This table gives band gap and formation energy for 7 crystals of space group Aem2 that contain nitrogen. The values are not measured. They were calculated with PBEsol, using VASP 6.6.1. Only the mean atomic mass does not come from the calculations. It is computed from the formula.

```
crystal,band gap (eV),formation energy (eV/atom),mean atomic mass (u)
MgGePb2N4,0.00,0.122,70.9
Ga4As2PN,0.38,-0.306,59.2
Al2GaInN4,1.58,-0.873,36.8
ScAl2InN4,2.30,-1.146,33.7
Mg2SiSnN4,1.45,-0.817,31.4
InH3NF3,4.30,-1.546,23.6
GaH3NF3,5.39,-1.629,18.0
```

Among these crystals, the band gap ranges from 0.00 eV for MgGePb2N4 to 5.39 eV for GaH3NF3. If the crystals are sorted by band gap, their order is exactly the reverse of the order by formation energy. There is no exception.